Table of elastic constant C12, transverse speed of sound and elastic constant C44 for crystals that contain ruthenium

The elastic constant C12, transverse speed of sound and elastic constant C44 given here for 11 crystals that contain ruthenium were calculated, with MACE-MPA-0 as the method and MACE 0.3.16 as the code.

| crystal | structure | C12 (GPa) | transverse speed of sound (km/s) | C44 (GPa) |
|---|---|---|---|---|
| Co3Ru2Si10 | R-3m | 143.6 | 2.5 | 49.68 |
| TiNb2Ru3 | P4/mmm | 126.5 | 2.6 | 48.43 |
| RuWSi | half-Heusler | 225.8 | 2.8 | 90.57 |
| LiRu2W | Heusler | 176.5 | 2.8 | 96.81 |
| VRuSi | half-Heusler | 148.6 | 3.0 | 59.15 |
| SrRuO3 | cubic perovskite | 136.5 | 3.1 | 63.68 |
| NiAgRu6 | P-6m2 | 194.4 | 3.1 | 90.50 |
| TiRu2W | P4/mmm | 145.7 | 3.1 | 122.90 |
| AlNiRu | P3m1 | 142.4 | 3.3 | 83.45 |
| Ru3W | Cu3Au type | 225.9 | 3.6 | 213.01 |
| Al2Ru | I4/mmm | 127.4 | 4.3 | 144.72 |

The transverse speed of sound and the elastic constant C44 broadly follow each other in this table: where one is higher, the other is mostly higher. An example that does not fit is SrRuO3, whose transverse speed of sound (3.1 km/s) is higher than that of LiRu2W (2.8 km/s), although its elastic constant C44 (63.68 GPa) is lower than that of LiRu2W (96.81 GPa). The tendency also fails for AlNiRu and RuWSi. Although the transverse speed of sound of AlNiRu (3.3 km/s) is higher than that of RuWSi (2.8 km/s), the elastic constant C44 of AlNiRu (83.45 GPa) is lower than that of RuWSi (90.57 GPa).